Below are 8 point defects in crystals that contain gold. For each, density of states near the Fermi level and change in volume per atom were computed with r2SCAN+SOC in the unnamed code.

| crystal | crystal structure | defect | DOS within 0.4 eV of the Fermi level (states/eV per atom) | change in volume (%) |
|---|---|---|---|---|
| CaAu2Ge2 | I4/mmm | Sb-doped, cell of 25 atoms | 0.285 | 2.460 |
| Au5Sn | R32 | Ca-doped, cell of 24 atoms | 0.280 | 0.958 |
| Ti3Au | Pm-3n | Cd-doped, cell of 64 atoms | 0.972 | 0.424 |
| Au | fcc | Nb-doped, cell of 27 atoms | 0.456 | 0.216 |
| CuAu | P4/mmm | 12.5% Ag | 0.280 | -0.059 |
| Nb3Au2 | I4/mmm | Pt-doped, cell of 25 atoms | 0.658 | -0.339 |
| AuSn | NiAs type | Ta-doped, cell of 32 atoms | 0.394 | -0.862 |
| Cu3Au | Cu3Au type | Zn-doped, cell of 32 atoms | 0.295 | -0.871 |

Sb-doped CaAu2Ge2 and Ca-doped Au5Sn have nearly the same density of states near the Fermi level, 0.285 states/eV per atom and 0.280 states/eV per atom. Their change in volume per atom differs clearly, 2.460 % against 0.958 %. The change in volume per atom does not follow the density of states near the Fermi level in any clear way.